I ran PBEsol calculations in CP2K for 12 point defects in crystals that contain titanium. The table gives their gap between filled and empty levels and defect formation energy.

| crystal | crystal structure | defect | gap between filled and empty levels (eV) | defect formation energy (eV) |
|---|---|---|---|---|
| TiO2 | P4_2/mnm | Ti vacancy, cell of 23 atoms | 0.08 | 5.54 |
| HfTi3O8 | Cmmm | O vacancy (site 3 of 3), cell of 23 atoms | 0.00 | 4.87 |
| ZrHf2TiO8 | Pm | O vacancy (next to 2 Hf and 1 Zr), cell of 23 atoms | 0.00 | 6.20 |
| Ba2SrHfTi2O9 | P3m1 | Sr interstitial, cell of 31 atoms | 0.00 | 5.21 |
| Ti4PbP6O24 | R-3 | O vacancy (site 2 of 4), cell of 34 atoms | 2.02 | 4.24 |
| SrCaTi2O6 | I-42m | Sr vacancy, cell of 39 atoms | 0.00 | 9.21 |
| Li8TiO6 | P6_3cm | O vacancy (next to 4 Li and 1 Ti), cell of 29 atoms | 1.39 | 6.41 |
| SrTiO3 | P4mm | O interstitial, cell of 31 atoms | 1.78 | 1.40 |
| CaTi2PbO6 | Pmm2 | O vacancy (site 4 of 4), cell of 29 atoms | 0.20 | 4.87 |
| Zr2HfTiO8 | I-42m | Hf-on-Zr antisite, cell of 24 atoms | 3.46 | -0.52 |
| HfTiPb2O6 | Amm2 | Pb vacancy, cell of 29 atoms | 0.00 | 4.70 |
| ZrTi3O8 | Cm | O interstitial, cell of 37 atoms | 2.34 | 0.76 |

The Sr vacancy in SrCaTi2O6 has the highest defect formation energy in the table, at 9.21 eV. The Hf-on-Zr antisite in Zr2HfTiO8 has the lowest, at -0.52 eV. Gap between filled and empty levels and defect formation energy mostly move in opposite directions. Where the gap between filled and empty levels is larger, the defect formation energy is usually lower. Compare the O vacancy in Li8TiO6 with the Pb vacancy in HfTiPb2O6. The O vacancy in Li8TiO6 has the larger gap between filled and empty levels of the two, 1.39 eV against 0.00 eV. Its defect formation energy is still higher, 6.41 eV against 4.70 eV. The Ti vacancy in TiO2 and the O vacancy in HfTi3O8 form a further exception. The Ti vacancy in TiO2 has 0.08 eV for its gap between filled and empty levels and the O vacancy in HfTi3O8 has 0.00 eV, so the gap between filled and empty levels of the Ti vacancy in TiO2 is larger. Even so, the Ti vacancy in TiO2 has a defect formation energy of 5.54 eV, which is higher than the 4.87 eV of the O vacancy in HfTi3O8. Split the table by whether the crystals contain zirconium. The 3 that do average 2.15 eV in defect formation energy, the others 5.16 eV.

These are neutral defects. The energies are given for atoms exchanged with the pure elements.